Crystals that contain caesium: calculated band gap, density and volume per atom

The table below lists the band gap, density and volume per atom of 13 crystals that contain caesium, all of which were calculated with r2SCAN+D4 in the unnamed plane-wave code.

```
crystal   structure  band gap (eV)  density (g/cm³)  volume per atom (Å³)
CsTe2O6        R-3m          0.996            5.699                 15.67
CsTe2O6       Fd-3m          0.000            5.678                 15.73
CsSe2O6       Fd-3m          0.000            5.497                 12.98
CsS2O6        Fd-3m          0.000            4.942                 10.94
CsS2O6         R-3m          1.245            4.913                 11.00
Cs3TeF        Pm-3m          2.817            4.587                 39.48
Cs6TeSF2      Fm-3m          2.640            4.391                 37.63
Cs4Br3Cl      Im-3m          5.369            4.325                 38.72
Cs3SF         Pm-3m          2.703            4.190                 35.65
CsClO3          R3m          5.767            3.741                 19.21
Cs2BaSi4       Ima2          1.369            3.488                 35.06
CsCN           Amm2          4.678            3.487                 25.23
CsCl      rock salt          5.516            3.290                 42.49
```

The band gap and the density broadly move in opposite directions, so that crystals whose band gap is larger usually have a lower density. One pair that departs from this trend is Cs3TeF and Cs2BaSi4. Although the band gap of Cs3TeF is larger (2.817 eV compared with 1.369 eV), its density of 4.587 g/cm³ is higher than the 3.488 g/cm³ found for Cs2BaSi4. For the 3 crystals that contain chlorine, the mean band gap is 5.551 eV, and for all other crystals in the table it is 1.645 eV.